**Work function and density of states near the Fermi level across films with (100) faces**

We calculated the work function and density of states near the Fermi level of 14 films with (100) faces. The method was rev-vdW-DF2, and the runs were done in VASP. All structures had already been relaxed with PBEsol. The values here were calculated on those structures.

```
crystal            crystal structure                    film  work function (eV)  DOS within 0.2 eV of the Fermi level (states/eV per atom)
V2Ga4Pb(100)                       –  9 Å, Pb at the surface                4.19                                                      0.570
LuNi2B2C(100)                 I4/mmm                   6.9 Å                4.53                                                      0.503
HfSi(100)                       Pnma                   3.4 Å                3.49                                                      0.873
TiGaSb(100)                     Fdd2                   6.6 Å                4.32                                                      0.897
In3Tl2Sn5Bi5(100)                  –  9 Å, Tl at the surface                4.12                                                      0.546
Al3CoRu2(100)                   Cmmm                   8.3 Å                4.94                                                      0.912
TiGe2(100)                      Fddd                   3.7 Å                4.23                                                      0.689
LaMnSi(100)                   P4/nmm                  10.0 Å                3.11                                                      0.815
Ca3Au(100)                      Pnma                  11.7 Å                3.01                                                      0.820
Ti2W3(100)                      C2/m                  19.3 Å                4.58                                                      1.124
VMnO4(100)                      Cmmm                  12.6 Å                6.52                                                      0.501
PdPtSiGe(100)                 Pmn2_1                   5.4 Å                4.85                                                      0.455
ZrCo2Si2(100)                 I4/mmm                   9.3 Å                4.73                                                      0.917
TiNb(100)                       Cmmm                   4.8 Å                3.77                                                      1.501
```

For these crystals, the work function and the density of states near the Fermi level show no clear link. 4 of the crystals contain titanium. Their average density of states near the Fermi level comes to 1.053 states/eV per atom. The other crystals average 0.691 states/eV per atom. LuNi2B2C(100) and Ti2W3(100) almost match in work function: 4.53 eV against 4.58 eV. In density of states near the Fermi level they differ clearly: 0.503 states/eV per atom against 1.124 states/eV per atom.